**Computed values of lattice parameter a, Drude plasma energy and lattice parameter b in crystals of space group F222**

The workflow computed lattice parameter a, Drude plasma energy and lattice parameter b for 15 crystals of space group F222. It used r2SCAN as the method and the unnamed code as the program. The results are collected in the following table. The mean atomic mass is fixed by the composition. The calculations play no part in it.

```json
[
  {"crystal": "WSiGe", "a (Å)": 4.661, "Drude plasma energy (eV)": 3.36, "b (Å)": 8.10, "mean atomic mass (u)": 94.85},
  {"crystal": "TiWSi2Ge2", "a (Å)": 4.787, "Drude plasma energy (eV)": 3.33, "b (Å)": 8.56, "mean atomic mass (u)": 72.19},
  {"crystal": "MoSiGe", "a (Å)": 4.687, "Drude plasma energy (eV)": 1.91, "b (Å)": 8.30, "mean atomic mass (u)": 65.55},
  {"crystal": "TiMoSi2Ge2", "a (Å)": 4.790, "Drude plasma energy (eV)": 3.23, "b (Å)": 8.51, "mean atomic mass (u)": 57.54},
  {"crystal": "TiWSi4", "a (Å)": 4.656, "Drude plasma energy (eV)": 3.32, "b (Å)": 8.26, "mean atomic mass (u)": 57.34},
  {"crystal": "TiNbSi2Ge2", "a (Å)": 4.907, "Drude plasma energy (eV)": 4.22, "b (Å)": 8.51, "mean atomic mass (u)": 57.03},
  {"crystal": "TiTaSi4", "a (Å)": 4.789, "Drude plasma energy (eV)": 4.35, "b (Å)": 8.30, "mean atomic mass (u)": 56.86},
  {"crystal": "ZrTiSi2Ge2", "a (Å)": 5.057, "Drude plasma energy (eV)": 5.27, "b (Å)": 8.66, "mean atomic mass (u)": 56.75},
  {"crystal": "HfTiSi4", "a (Å)": 4.915, "Drude plasma energy (eV)": 5.57, "b (Å)": 8.44, "mean atomic mass (u)": 56.45},
  {"crystal": "TiVSi2Ge2", "a (Å)": 4.786, "Drude plasma energy (eV)": 3.85, "b (Å)": 8.29, "mean atomic mass (u)": 50.04},
  {"crystal": "TiSiGe", "a (Å)": 4.903, "Drude plasma energy (eV)": 5.14, "b (Å)": 8.43, "mean atomic mass (u)": 49.53},
  {"crystal": "TiMoSi4", "a (Å)": 4.663, "Drude plasma energy (eV)": 3.22, "b (Å)": 8.25, "mean atomic mass (u)": 42.69},
  {"crystal": "TiNbSi4", "a (Å)": 4.801, "Drude plasma energy (eV)": 4.25, "b (Å)": 8.32, "mean atomic mass (u)": 42.19},
  {"crystal": "ZrTiSi4", "a (Å)": 4.955, "Drude plasma energy (eV)": 5.42, "b (Å)": 8.50, "mean atomic mass (u)": 41.91},
  {"crystal": "TiVSi4", "a (Å)": 4.659, "Drude plasma energy (eV)": 3.90, "b (Å)": 8.08, "mean atomic mass (u)": 35.19}
]
```

In this table, a higher Drude plasma energy tends to go with a larger lattice parameter a. The tendency has exceptions. TiVSi4 and TiMoSi2Ge2 are an example of an exception. Although the Drude plasma energy of TiVSi4 is higher, at 3.90 eV against 3.23 eV, its lattice parameter a is smaller, at 4.659 Å against 4.790 Å. The comparison of TiWSi4 with MoSiGe gives another exception. TiWSi4 reaches the higher Drude plasma energy of the two, with 3.32 eV for TiWSi4 and 1.91 eV for MoSiGe. For lattice parameter a, the value of TiWSi4 is smaller, with 4.656 Å for TiWSi4 and 4.687 Å for MoSiGe.